For 9 crystals that contain nickel, Fermi velocity and density were calculated with LDA, using SIESTA 5.4.2. The results are tabulated below.

\begin{tabular}{lrrr}
\hline
crystal & structure & mean Fermi velocity (×10⁵ m/s) & density (g/cm³) \\
\hline
TiNi & CsCl type & 3.560 & 7.0 \\
FeNiPt2 & P2/m & 3.387 & 16.2 \\
MgZnNi2 & Heusler & 4.702 & 7.3 \\
Fe2NiPt & P2/m & 3.124 & 12.8 \\
NiPtS2 & R3m & 5.082 & 8.7 \\
GaNiCu & P3m1 & 4.917 & 9.0 \\
ZrNi & Cmcm & 3.172 & 8.0 \\
NiPt & P4/mmm & 2.909 & 16.9 \\
LiAl2Ni & Heusler & 9.440 & 4.1 \\
\hline
\end{tabular}

NiPt has the highest density, 16.9 g/cm³. LiAl2Ni has the lowest, 4.1 g/cm³. As a rule, the Fermi velocity is lower in crystals whose density is higher.

An exception: NiPtS2 has a higher density than TiNi (8.7 g/cm³, 7.0 g/cm³), while its Fermi velocity of 5.082 ×10⁵ m/s is higher than the 3.560 ×10⁵ m/s of TiNi. Likewise, GaNiCu does not follow the tendency when set against ZrNi. Its density is higher (9.0 g/cm³ compared with 8.0 g/cm³), and still its Fermi velocity is higher (4.917 ×10⁵ m/s compared with 3.172 ×10⁵ m/s). Mean density: 13.6 g/cm³ for the 4 crystals that contain platinum, 7.1 g/cm³ for the rest.